For 10 crystals of space group P-4m2 we have calculated the band gaps with G0W0@PBE, and the runs were done in VASP 6.6.1. The results are tabulated below. The crystal structures had been relaxed beforehand with PBE. The column of mean atomic mass comes from the chemical formula, not from the calculations.

```
crystal    mean atomic mass (u)  band gap (eV)
ZnCdSe2                   83.93          1.373
ZrHfO4                    55.62          5.849
RbCaScN2                  39.70          1.815
Sc2AlInN4                 35.97          2.524
AlBP2                     24.93          1.439
ZrTiO4                    33.85          3.782
HfPbO4                    74.95          0.599
GaBP2                     35.62          1.044
HfTiO4                    48.39          3.896
Zr2HfTiO8                 44.73          3.804
```

As far as this table goes, knowing the mean atomic mass of a crystal tells one little about its band gap. Of the crystals listed, 3 contain zirconium. Their mean band gap is 4.478 eV, whilst the others come to 1.813 eV. Of the crystals listed, ZrHfO4 has the largest band gap, at 5.849 eV, whilst HfPbO4 has the smallest, at 0.599 eV.